Computed volume per atom, density and minimum direct gap for crystals of space group P3m1

Calculations with PBE+D3(BJ) in GPAW have now been completed for 12 crystals of space group P3m1, and the table presents the resulting volume per atom, density and minimum direct gap. The mean atomic mass is included for reference. It is obtained from the formula and does not depend on the calculations.

```
crystal       volume per atom (Å³)  mean atomic mass (u)  density (g/cm³)  minimum direct gap (eV)
ZnHgPI                        27.3                105.96            6.435                    0.146
Cd2HgSeS2                     26.4                 94.75            5.956                    0.218
AlGaInAs3                     24.7                 72.72            4.886                    0.223
GaIn2P3                       23.8                 65.38            4.554                    0.585
ZrHfSn3Se5S5                  23.6                 78.73            5.530                    0.814
WMo3Se7S                      19.4                 88.05            7.542                    0.931
W2Te3Se                       22.9                138.24           10.012                    0.962
SiSnS4                        20.1                 45.84            3.780                    1.250
MgZn2O3                       12.0                 33.84            4.682                    1.274
Ga4SeS3                       22.5                 56.76            4.196                    1.337
ZrHfSnS6                      21.9                 64.53            4.890                    1.506
ZnBeSe2                       19.6                 58.08            4.912                    2.280
```

On the whole, volume per atom and minimum direct gap move in opposite directions across the table, although individual crystals depart from this. Ga4SeS3 and WMo3Se7S form an exception: the larger volume per atom belongs to Ga4SeS3 (22.5 Å³, compared with 19.4 Å³), whereas its minimum direct gap (1.337 eV) is larger than that of WMo3Se7S (0.931 eV).